PET-OMAD-S calculations in UPET give the defect formation energy and outward shift of the neighbours shown below for 8 point defects in crystals that contain zinc.

```json
[
  {"crystal": "ZnHg2Te3", "crystal structure": "C2", "defect": "Zn-on-Hg antisite, cell of 24 atoms", "defect formation energy (eV)": -0.215, "mean outward shift of neighbours (Å)": -0.193},
  {"crystal": "SrZn13", "crystal structure": "Fm-3c", "defect": "Zn vacancy (12-fold site), cell of 27 atoms", "defect formation energy (eV)": 0.167, "mean outward shift of neighbours (Å)": -0.073},
  {"crystal": "Li2ZnSi3", "crystal structure": "P3m1", "defect": "Li-on-Si antisite (next to 3 Li and 4 Si), cell of 24 atoms", "defect formation energy (eV)": 0.316, "mean outward shift of neighbours (Å)": -0.126},
  {"crystal": "ZnCu3", "crystal structure": "P-6m2", "defect": "Cu vacancy (next to 9 Cu and 3 Zn), cell of 35 atoms", "defect formation energy (eV)": 1.091, "mean outward shift of neighbours (Å)": -0.024},
  {"crystal": "ZnHgS2", "crystal structure": "P3m1", "defect": "Hg-on-Zn antisite, cell of 36 atoms", "defect formation energy (eV)": 1.173, "mean outward shift of neighbours (Å)": 0.170},
  {"crystal": "ZnPd", "crystal structure": "R-3m", "defect": "Zn-on-Pd antisite, cell of 32 atoms", "defect formation energy (eV)": 1.431, "mean outward shift of neighbours (Å)": -0.009},
  {"crystal": "Ti2ZnSn", "crystal structure": "Pmmm", "defect": "Sn vacancy, cell of 31 atoms", "defect formation energy (eV)": 2.134, "mean outward shift of neighbours (Å)": -0.051},
  {"crystal": "ZnAl3C3", "crystal structure": "R3m", "defect": "Zn vacancy, cell of 27 atoms", "defect formation energy (eV)": 2.931, "mean outward shift of neighbours (Å)": 0.174}
]
```

With 2.931 eV, the Zn vacancy in ZnAl3C3 tops the table in defect formation energy. At the bottom is the Zn-on-Hg antisite in ZnHg2Te3, with -0.215 eV. Crystals whose outward shift of the neighbours is larger tend to have a higher defect formation energy as well. One case against the tendency is the Hg-on-Zn antisite in ZnHgS2 versus the Sn vacancy in Ti2ZnSn: outward shift of the neighbours 0.170 Å against -0.051 Å, but defect formation energy 1.173 eV against 2.134 eV, so the defect formation energy of the Hg-on-Zn antisite in ZnHgS2 is lower. All defects are neutral. Their energies refer to atoms exchanged with the pure elements.